Listed below are 11 point defects in crystals that contain strontium together with their gap between filled and empty levels and maximum atomic spin moment, as calculated in GPAW 26.7.0 at the PBEsol level.

| crystal | crystal structure | defect | gap between filled and empty levels (eV) | max. spin moment of an atom (μB) |
|---|---|---|---|---|
| BaSrI2F2 | P2_1/m | S-doped, cell of 24 atoms | 0.72 | 0.3 |
| Sr2H2BrCl | P4mm | H vacancy, cell of 23 atoms | 0.72 | 0.0 |
| SrLi4Se2I2 | P4/mmm | Li vacancy, cell of 35 atoms | 0.57 | 0.2 |
| SrCu2O2 | I4_1/amd | 12.5% Co | 0.40 | 1.7 |
| SrCaF4 | R-3m | F interstitial, cell of 25 atoms | 0.34 | 0.4 |
| Sr2GeO4 | Ama2 | Y-doped, cell of 28 atoms | 0.30 | 0.1 |
| Sr4PtO6 | R-3c | Fe-doped, cell of 44 atoms | 0.15 | 1.7 |
| Ba2SrTi3O9 | Amm2 | Ti vacancy (site 1 of 3), cell of 29 atoms | 0.00 | 0.3 |
| Sr2Li2TeC | Pmn2_1 | Li vacancy (11-fold site), cell of 23 atoms | 0.00 | 0.1 |
| BaSrCl4 | P4/mmm | Ba vacancy, cell of 23 atoms | 0.00 | 0.1 |
| BaSrTi2O6 | Cm | Ti vacancy (site 1 of 2), cell of 29 atoms | 0.00 | 0.4 |

Across the table, the gap between filled and empty levels does not follow the maximum atomic spin moment in any clear way.